**Crystals that contain oxygen: density and formation energy**

We calculated the density and formation energy of 17 crystals that contain oxygen with SevenNet-0, using SevenNet 0.13.0, and collected the results in the table. Unlike the other columns, the mean atomic mass comes from the chemical formula, not from the calculations.

| crystal | structure | mean atomic mass (u) | density (g/cm³) | formation energy (eV/atom) |
|---|---|---|---|---|
| LuYAl2O6 | P4/mmm | 41.4 | 6.8 | -3.20 |
| Sr2ZrPbO6 | P4/mmm | 57.0 | 6.2 | -2.43 |
| SnO2 | P3_221 | 50.2 | 4.7 | -1.37 |
| ScIn3O6 | R32 | 48.5 | 6.2 | -2.08 |
| Zr2HfGeO8 | C222 | 46.8 | 5.7 | -2.93 |
| TiNbO4 | P-4m2 | 34.1 | 5.4 | -2.65 |
| IrO2 | Pa-3 | 74.7 | 12.4 | -0.71 |
| KAsO2 | R-3m | 36.5 | 4.2 | -1.05 |
| BaO | rock salt | 76.7 | 5.8 | -2.56 |
| ZrGe2SnO6 | I4mm | 45.1 | 5.4 | -1.74 |
| Ba2YNbO6 | Fm-3m | 55.2 | 5.8 | -3.09 |
| LaLuTa2O8 | C2 | 67.0 | 8.5 | -3.29 |
| NaLiCl2O8 | Amm2 | 19.1 | 2.3 | -0.58 |
| LiAlPb2O6 | Pmm2 | 54.4 | 6.5 | -1.33 |
| LaTaPb2O6 | Pmm2 | 83.0 | 7.6 | -2.30 |
| MgO | P6_3mc | 20.2 | 2.7 | -2.63 |
| CaCdSn2O6 | R3 | 48.6 | 5.9 | -1.90 |

Compare the density and mean atomic mass columns: a higher density tends to go with a higher mean atomic mass. BaO and LuYAl2O6 break the rule: LuYAl2O6 has a higher density (6.8 g/cm³ against 5.8 g/cm³) and still a lower mean atomic mass (41.4 u against 76.7 u). BaO has heavier atoms, yet it is less dense than LuYAl2O6. The reason is that its atoms take up more room, 22.03 Å³ against 10.08 Å³ per atom, and density is mean atomic mass over volume per atom. Compare Zr2HfGeO8 and BaO: the density is almost equal (5.7 g/cm³ against 5.8 g/cm³), while the mean atomic mass is 46.8 u against 76.7 u. Start with the extremes: the density is highest for IrO2, at 12.4 g/cm³, and lowest for NaLiCl2O8, at 2.3 g/cm³. Whether all of these crystals can be made is beyond what such calculations show, and some are only known on paper.